The table lists maximum atomic spin moments for 19 crystals of space group R3m, calculated with PBE in SIESTA 5.4.2. Geometries come from a prior relaxation with PBEsol. Unlike the other columns, the mean atomic mass is taken from the formula.

```
crystal      max. spin moment of an atom (μB)  mean atomic mass (u)
MnPbTeS                                  4.58                 105.4
Mn3Cd2Te5                                4.54                 102.8
MnCdTeSe                                 4.52                  93.5
Li2Ta3MnO8                               4.19                  52.8
NaLiTa3MnO8                              4.14                  54.0
CrCdSe2                                  3.97                  80.6
CrCuS2                                   2.97                  44.9
CrAgS2                                   2.81                  56.0
LiMgMn3ZnO8                              2.45                  27.8
CoNi2Pt2                                 1.82                 113.3
Al2Co2Cu3                                1.65                  51.8
CoNi2Cu2                                 1.61                  60.7
Ta5NbFe7                                 1.45                 106.8
Ta3Nb3Fe7                                1.43                  93.3
TaNb5Fe7                                 1.41                  79.7
ZrHf2V2O10                               1.11                  47.3
Co7W3Mo3                                 0.93                  96.3
Li4In2CoAu                               0.72                  64.2
TaNb2Co8Mo                               0.00                  77.8
```

The maximum atomic spin moment ranges from 0.00 μB for TaNb2Co8Mo to 4.58 μB for MnPbTeS. Here the maximum atomic spin moment says little about the mean atomic mass. For the 3 crystals that contain tellurium, the maximum atomic spin moment averages 4.55 μB. The remaining crystals average 2.04 μB.

Some of these crystals exist only on paper, and calculations of this kind do not show which can be made.